# Results for point defects in crystals that contain germanium: maximum shift of a host atom, outward shift of the neighbours and defect formation energy

This brief records the maximum shift of a host atom, outward shift of the neighbours and defect formation energy calculated for 18 point defects in crystals that contain germanium. All values came from MACE-MPA-0 calculations run in MACE.

```
crystal      crystal structure                                                       defect  max. shift of a host atom (Å)  mean outward shift of neighbours (Å)  defect formation energy (eV)
Si3Ge3N8                   P-6                          Si-on-Ge antisite, cell of 42 atoms                          0.097                                  -0.1                        -2.418
SiGe5N8                     Pm            Si-on-Ge antisite (site 1 of 5), cell of 42 atoms                          0.098                                  -0.1                        -2.313
SiGe               zinc blende                          Ge-on-Si antisite, cell of 32 atoms                          0.046                                   0.0                        -0.134
SiGe2Sn                   P3m1            Sn-on-Ge antisite (site 1 of 6), cell of 36 atoms                          0.126                                   0.1                         0.090
Ga2CdGeN4                  I-4                          Ge-on-Cd antisite, cell of 32 atoms                          0.265                                  -0.3                         0.575
GaFe3Ge2                P6/mmm                                 Fe vacancy, cell of 35 atoms                          0.067                                   0.0                         1.120
Co2Ni2SiGe                  Pm  Co-on-Ge antisite (next to 6 Co and 4 Ni), cell of 24 atoms                          0.069                                   0.0                         1.335
VGe3                     Pm-3n                                  V vacancy, cell of 31 atoms                          0.061                                   0.1                         1.534
SiGe7                      R3m                   Ge vacancy (site 3 of 7), cell of 31 atoms                          0.382                                  -0.3                         1.746
Ge5Sn                     P3m1                   Ge vacancy (site 4 of 5), cell of 23 atoms                          0.498                                  -0.3                         1.789
WSiGe                     I4mm                                  W vacancy, cell of 26 atoms                          0.095                                   0.0                         1.887
Si5Ge2                     R3m                   Ge vacancy (site 3 of 4), cell of 41 atoms                          0.289                                  -0.3                         2.425
Ti4Si7Ge                    C2                   Ti vacancy (site 3 of 3), cell of 23 atoms                          0.171                                  -0.1                         3.392
GeSn3O8                   Cmmm                    O vacancy (site 2 of 3), cell of 23 atoms                          0.773                                  -0.2                         4.051
Si3GeSn4O16               Imm2                    O vacancy (site 5 of 8), cell of 23 atoms                          0.684                                  -0.2                         4.083
SiGe2SnO8                 Immm    O vacancy (next to 1 Ge, 1 Si and 1 Sn), cell of 35 atoms                          0.499                                   0.0                         4.599
Hf2GeSnO8                 Immm          O vacancy (next to 2 Hf and 1 Sn), cell of 35 atoms                          0.566                                  -0.1                         4.777
TiSi2GeO8                 Immm                                 Si vacancy, cell of 35 atoms                          0.297                                   0.2                        13.155
```

Where the maximum shift of a host atom was larger, the defect formation energy was usually higher too. The Si-on-Ge antisite in SiGe5N8 and the V vacancy in VGe3 went against this tendency. The Si-on-Ge antisite in SiGe5N8 had the larger maximum shift of a host atom (0.098 Å against 0.061 Å), yet its defect formation energy (-2.313 eV) was lower than that of the V vacancy in VGe3 (1.534 eV). The comparison of the Ge-on-Cd antisite in Ga2CdGeN4 with the W vacancy in WSiGe also went against the tendency: with the larger maximum shift of a host atom of the two (0.265 Å against 0.095 Å), the Ge-on-Cd antisite in Ga2CdGeN4 still had the lower defect formation energy (0.575 eV against 1.887 eV). For the 5 entries that contain oxygen, the mean defect formation energy came to 6.133 eV. For the others it came to 0.848 eV. Of all entries, the Si vacancy in TiSi2GeO8 gave the highest defect formation energy (13.155 eV) and the Si-on-Ge antisite in Si3Ge3N8 the lowest (-2.418 eV).

The defect energies assumed neutral defects and exchange of atoms with the pure elements.